**Calculated band gap, electron affinity and ionisation energy for films with (0001) faces**

Each row of the table is one of 6 films with (0001) faces, and the columns give the band gap, electron affinity and ionisation energy. These numbers were not measured but calculated, with r2SCAN in VASP. Before these calculations, the crystal structures had been relaxed with PBEsol.

\begin{tabular}{lrrrrr}
\hline
crystal & crystal structure & film & band gap (eV) & electron affinity (eV) & ionisation energy (eV) \\
\hline
GdCl3(0001) & P6\_3/m & 4.0 Å & 4.116 & 4.44 & 8.555 \\
Al2O3(0001) & P3\_121 & 5.5 Å & 4.145 & 3.03 & 7.176 \\
Lu2O3(0001) & P-3m1 & 16.9 Å & 4.796 & 2.16 & 6.960 \\
Ge(0001) & P6\_3/mmc & 6.6 Å, H-capped & 1.021 & 3.75 & 4.768 \\
Sn(0001) & P6\_3/mmc & 11.4 Å, H-capped & 0.176 & 4.41 & 4.585 \\
Na3P(0001) & P6\_3/mmc & 8.8 Å & 0.912 & 1.78 & 2.691 \\
\hline
\end{tabular}

- Comparing any two crystals in the table, the one with the larger band gap will usually have the higher ionisation energy too. This is a general pattern rather than a rule without exceptions.
- We can see an exception when we compare Lu2O3(0001) with GdCl3(0001). Lu2O3(0001) has the larger band gap (4.796 eV against 4.116 eV), and yet its ionisation energy of 6.960 eV is lower than the 8.555 eV of GdCl3(0001).
- The band gap spans a range from 0.176 eV for Sn(0001) up to 4.796 eV for Lu2O3(0001). These are the smallest and largest values in the table.